# Results for films with (110) faces: density of states near the Fermi level and work function

Below are the density of states near the Fermi level and work function of 15 films with (110) faces. All values were calculated with LDA using VASP 6.6.1. Structures used here come from an earlier relaxation with PBE.

```
crystal	crystal structure	film	DOS within 0.2 eV of the Fermi level (states/eV per atom)	work function (eV)
TiN(110)	rock salt	7.5 Å	0.524	3.4
KNaAu2(110)	P4/mmm	8.0 Å	0.141	3.6
ScGa(110)	CsCl type	9.5 Å	0.831	4.0
TiC(110)	rock salt	9.2 Å	0.398	4.1
LiNi2Sn(110)	Heusler	6.4 Å	0.606	4.4
Al3Ag(110)	P2/c	14.3 Å	0.332	4.4
LiAg2Ge(110)	Heusler	9.1 Å	0.337	4.5
MoSiGe(110)	I4mm	4.6 Å	0.769	4.5
Ti2ZnPt(110)	P4mm	4.6 Å	1.065	4.6
Ag(110)	fcc	17.6 Å	0.282	4.6
TiTaRe2(110)	Heusler	8.9 Å	0.872	5.0
NiPtSiGe(110)	P4mm	9.5 Å	0.266	5.0
PdSe2(110)	Pa-3	8.8 Å	0.582	5.2
MoB4(110)	Immm	7.6 Å	0.270	5.3
IrRu(110)	P4/mmm	5.7 Å	1.434	5.5
```

Density of states near the Fermi level ranges from 0.141 states/eV per atom for KNaAu2(110) to 1.434 states/eV per atom for IrRu(110). No clear relation between work function and density of states near the Fermi level can be seen in this table. A mean density of states near the Fermi level of 0.317 states/eV per atom is found for the 3 crystals that contain silver, against 0.646 states/eV per atom for the others.